# Crystals of space group P2/m that contain nickel compared by mean nearest-neighbour distance, longitudinal speed of sound and Debye temperature

This table gathers the mean nearest-neighbour distance, longitudinal speed of sound and Debye temperature of 15 crystals of space group P2/m that contain nickel, all computed at the PET-OMat-S level with UPET 0.3.1.

```
crystal	mean nearest-neighbour distance (Å)	longitudinal speed of sound (km/s)	elastic Debye temperature (K)
FeNiPdPt	2.63	5.27	385
FeNi2Pt3	2.62	4.31	350
Co2NiAuSn4	2.59	4.04	253
Fe2Co2NiPd3	2.57	5.02	398
FeCoNiPt	2.57	5.05	388
Co4NiCu2Ir	2.52	5.25	406
Fe5Co2Ni3	2.50	5.26	394
Mn2FeNi	2.50	5.20	483
FeCo2Ni	2.49	5.61	462
Al2CoNi	2.47	6.53	496
Co3Ni4Pt	2.46	5.34	433
AlCo3Ni4	2.45	5.91	470
NiPdRu2Si8	2.41	6.01	347
CoNiRu2Si8	2.35	6.17	353
Co2NiPtSi8	2.33	6.08	379
```

- Among these crystals, FeNiPdPt has the largest mean nearest-neighbour distance, at 2.63 Å, and Co2NiPtSi8 the smallest, at 2.33 Å.
- A higher longitudinal speed of sound usually goes along with a smaller mean nearest-neighbour distance, although the pattern is not strict.
- The trend fails for FeNiPdPt against Fe2Co2NiPd3: FeNiPdPt leads in longitudinal speed of sound (5.27 km/s against 5.02 km/s), but its mean nearest-neighbour distance is larger (2.63 Å against 2.57 Å).
- A further departure from the trend concerns Al2CoNi and NiPdRu2Si8. Although the longitudinal speed of sound of Al2CoNi is higher, at 6.53 km/s compared with 6.01 km/s, its mean nearest-neighbour distance is larger, with 2.47 Å against 2.41 Å for NiPdRu2Si8.